Calculated shear modulus, density and elastic constant C13 of crystals that contain manganese

The table gives calculated values for 9 crystals that contain manganese. It shows the shear modulus, density and elastic constant C13. We used PET-OMat-S in UPET for all of them.

| crystal | structure | shear modulus (GPa) | density (g/cm³) | C13 (GPa) |
|---|---|---|---|---|
| MnSe | wurtzite | 16.64 | 4.252 | 37 |
| MnFe2Ni | P4mm | 91.52 | 8.673 | 53 |
| MgMnC2O6 | R-3 | 52.44 | 3.246 | 57 |
| V3Mn3SnPb | P-6m2 | 54.29 | 9.037 | 64 |
| LuMnCoSi2 | I-4m2 | 65.62 | 7.751 | 99 |
| Mn6PtIr | P-6m2 | 96.76 | 12.680 | 109 |
| ScTaMn4 | P-6m2 | 45.29 | 9.175 | 125 |
| MnFe6NiPt2 | P4mm | 62.77 | 11.352 | 149 |
| MnFe2Pt3 | P4/mmm | 74.36 | 14.562 | 157 |

In the table, the elastic constant C13 ranges from 37 GPa for MnSe to 157 GPa for MnFe2Pt3. So MnFe2Pt3 has the highest elastic constant C13 and MnSe the lowest elastic constant C13. The density and the elastic constant C13 tend to rise together. A crystal with a higher density usually has a higher elastic constant C13 too. The trend does not hold for MnSe and MgMnC2O6. MnSe has a density of 4.252 g/cm³ and MgMnC2O6 one of 3.246 g/cm³. Still, the elastic constant C13 of MnSe is lower: 37 GPa against 57 GPa. We split the table into two groups. The 3 crystals that contain platinum have a mean elastic constant C13 of 138 GPa. The others average 72 GPa. For density, V3Mn3SnPb and ScTaMn4 are almost equal (9.037 g/cm³ and 9.175 g/cm³). For elastic constant C13, they are clearly apart (64 GPa and 125 GPa).